## Calculated band gap and formation energy for crystals that contain oxygen

For 10 crystals that contain oxygen, the table gives the band gap and formation energy as calculated with PBEsol in Quantum ESPRESSO.

| crystal | structure | band gap (eV) | formation energy (eV/atom) |
|---|---|---|---|
| GaCu3O3 | R32 | 0.00 | −0.47 |
| CrTeO6 | P4mm | 0.00 | −1.01 |
| Al2O3 | Cmc2_1 | 4.16 | −2.98 |
| Sr2HfTaO6 | C2/m | 0.00 | −3.20 |
| Sr3Co2Br2O5 | I4/mmm | 0.00 | −1.98 |
| ZnNiO2 | R-3m | 0.31 | −0.95 |
| HfV2MoO8 | C222 | 0.00 | −2.51 |
| NaLiMn3O6 | C2 | 0.24 | −1.80 |
| Sc4GeO8 | C2/m | 3.37 | −3.12 |
| HfWO4 | P2_1/c | 0.00 | −2.60 |

The band gap and the formation energy show no clear relation in this table. A mean formation energy of −2.77 eV/atom is found for the 3 crystals that contain hafnium, and one of −1.76 eV/atom for the others.

As a rule, PBEsol tends to give smaller band gaps than those found by measurement. Calculations of this kind do not show whether all of these crystals can be made, and some of them exist only on paper.